This table covers minimum direct gaps for 10 crystals that contain selenium. The numbers come from calculations. They were run in GPAW 26.7.0 with PBEsol. The structures came from an earlier relaxation. That relaxation used r2SCAN. One column is not computed: the mean atomic mass. It is taken from the formula. A calculated result says nothing about synthesis. Some of these crystals have only been predicted.

<table>
<tr><th>crystal</th><th>minimum direct gap (eV)</th><th>mean atomic mass (u)</th></tr>
<tr><td>SnSe2O6 (Pa-3)</td><td>2.76</td><td>41.41</td></tr>
<tr><td>Zn4SeS3 (P-43m)</td><td>1.75</td><td>54.58</td></tr>
<tr><td>Ga2Se3 (Cc)</td><td>1.06</td><td>75.27</td></tr>
<tr><td>ZnCd2SeS2 (Imm2)</td><td>0.99</td><td>72.22</td></tr>
<tr><td>Y2Si2Se7 (C2/m)</td><td>0.90</td><td>71.53</td></tr>
<tr><td>Cd4SeS3 (Pmm2)</td><td>0.76</td><td>78.10</td></tr>
<tr><td>WSe3 (P4/ncc)</td><td>0.68</td><td>105.19</td></tr>
<tr><td>GePbSb2TeSe4 (Cm)</td><td>0.33</td><td>107.43</td></tr>
<tr><td>BaZrSe3 (Pnma)</td><td>0.26</td><td>93.09</td></tr>
<tr><td>In2Ag2SeS3 (C2)</td><td>0.21</td><td>77.57</td></tr>
</table>

Among these crystals, SnSe2O6 has the largest minimum direct gap. In2Ag2SeS3 has the smallest one. A higher mean atomic mass mostly goes with a smaller minimum direct gap. The link is not strict. An exception is WSe3 compared with In2Ag2SeS3. Its mean atomic mass is higher: 105.19 u versus 77.57 u. Its minimum direct gap is larger: 0.68 eV versus 0.21 eV.